### Density and Poisson's ratio for a set of crystals that contain lithium

Here are 10 crystals that contain lithium with their density and Poisson's ratio, all calculated with PET-OMAD-S in UPET.

```
crystal	density (g/cm³)	Poisson's ratio
RbLiS (P4/nmm)	3.01	0.23
NaLiHgTe2 (P-4m2)	5.35	0.32
LiTaO3 (R3c)	7.47	0.22
LiMgSn (P6_3/mmc)	3.85	0.30
LiSbTe2 (R-3m)	5.84	0.21
Li3Bi (Fm-3m)	5.19	0.22
Li4Ag2PbBi (R3m)	7.37	0.34
BaLi (CsCl type)	2.95	0.23
Li2AlPb (P4/mmm)	5.60	0.28
LiAl3Ag2Te6 (P31m)	5.65	0.37
```

I see no clear relation between the Poisson's ratio and the density in this table. The Poisson's ratio is highest for LiAl3Ag2Te6, at 0.37, and lowest for LiSbTe2, at 0.21.